**Computed band gaps of crystals of space group I-4**

Here you will find calculated values of the band gaps for 9 crystals of space group I-4. The calculations were done with TASK in VASP 6.6.1. Structural relaxation was done beforehand with r2SCAN, and the values here were calculated on those structures. Please keep in mind that the mean atomic mass follows from the formula alone and did not come out of the calculations.

| crystal | band gap (eV) | mean atomic mass (u) |
|---|---|---|
| AlPO4 | 8.993 | 20.3 |
| YV2GaO8 | 2.678 | 32.4 |
| AlPSe4 | 2.297 | 62.3 |
| MgCdSi2P4 | 2.236 | 39.6 |
| BaCaW2S8 | 1.904 | 66.8 |
| Zn2GeSnAs4 | 0.951 | 77.7 |
| TlCu2BSe4 | 0.375 | 82.3 |
| Hg2GeSnAs4 | 0.000 | 111.5 |
| NiCu2SnS4 | 0.000 | 54.1 |

The mean atomic mass and the band gap tend to run in opposite directions here: a higher mean atomic mass usually comes with a smaller band gap. Zn2GeSnAs4 and NiCu2SnS4 go against this tendency. The mean atomic mass of Zn2GeSnAs4 (77.7 u) is higher than that of NiCu2SnS4 (54.1 u), yet its band gap (0.951 eV) is larger than the band gap of NiCu2SnS4 (0.000 eV). Among the crystals, 3 contain phosphorus. Their mean band gap is 4.509 eV, compared with 0.985 eV for the others.